In the table, 10 crystals of space group C2/m that contain cadmium are given with their density, volume per atom and band gap, which were obtained from PBEsol calculations in SIESTA. Mean atomic masses are taken from the formulas and are not results of the calculations.

```
crystal,density (g/cm³),volume per atom (Å³),band gap (eV),mean atomic mass (u)
CdSiO3,5.824,10.7,1.642,38
Cd2HgC3N6,5.620,13.4,1.528,45
CdHg2C3N6,6.395,13.7,1.232,53
HfCdO3,8.335,13.5,2.539,68
MgCd2,6.710,20.6,0.000,83
Cd2Ge3,7.141,20.6,0.000,89
Cd13Fe,9.353,19.2,0.000,108
Cd3SnTe2Se2,7.090,25.4,0.000,109
Cd3Pb9Te6Se4S2,7.918,29.3,0.509,139
Cd2Au3,15.292,17.7,0.000,163
```

When the crystals are compared by band gap, those with the larger values are mostly found to have a smaller volume per atom. An exception is found for Cd3Pb9Te6Se4S2 and Cd13Fe: the band gap of Cd3Pb9Te6Se4S2 is larger (0.509 eV against 0.000 eV), yet its volume per atom is larger (29.3 Å³ against 19.2 Å³).